This table summarises the density of states near the Fermi level and work function of 14 films with (110) faces that contain niobium. Each value comes from a PBE calculation run in VASP 6.6.1.

\begin{tabular}{lrrrr}
\hline
crystal & crystal structure & film & DOS within 0.2 eV of the Fermi level (states/eV per atom) & work function (eV) \\
\hline
Nb2V3B5(110) & – & 8 Å, Nb at the surface & 0.56 & 4.05 \\
Hf2NbSi6(110) & – & 11 Å, Nb at the surface & 0.45 & 3.75 \\
NbN(110) & zinc blende & 16.8 Å & 0.47 & 4.10 \\
NbMo(110) & CsCl type & 13.7 Å & 0.82 & 4.48 \\
Nb3Mo4(110) & C2/m & 9.2 Å & 1.03 & 3.75 \\
TiNbCN(110) & P4/mmm & 6.6 Å & 0.41 & 3.34 \\
Nb(110) & bcc & 9.4 Å & 1.35 & 4.49 \\
NbAlRu2(110) & Heusler & 4.4 Å & 0.83 & 4.59 \\
Ta2Nb4C3(110) & C2/m & 9.2 Å & 0.59 & 3.29 \\
ZrNbCN(110) & P4/mmm & 4.6 Å & 0.43 & 2.82 \\
TaNbGa6(110) & Cmme & 4.6 Å & 0.64 & 4.23 \\
NbW6(110) & C2/m & 8.8 Å & 0.74 & 4.57 \\
Nb3Ag2(110) & – & 12 Å, Ag at the surface & 0.98 & 4.04 \\
TaNb(110) & – & 9 Å, Ta at the surface & 1.51 & 4.74 \\
\hline
\end{tabular}

- As a rule, though not in every case, the work function is larger where the density of states near the Fermi level is higher.
- Nb3Mo4(110) and TaNbGa6(110) go against this tendency. Nb3Mo4(110) has the higher density of states near the Fermi level (1.03 states/eV per atom against 0.64 states/eV per atom), yet its work function is smaller (3.75 eV against 4.23 eV).
- At 4.74 eV, the work function of TaNb(110) is the largest in the set. At the other end, ZrNbCN(110) has a work function of 2.82 eV.
- Averaged over the 3 crystals that contain carbon, the work function is 3.15 eV. The remaining crystals average 4.25 eV.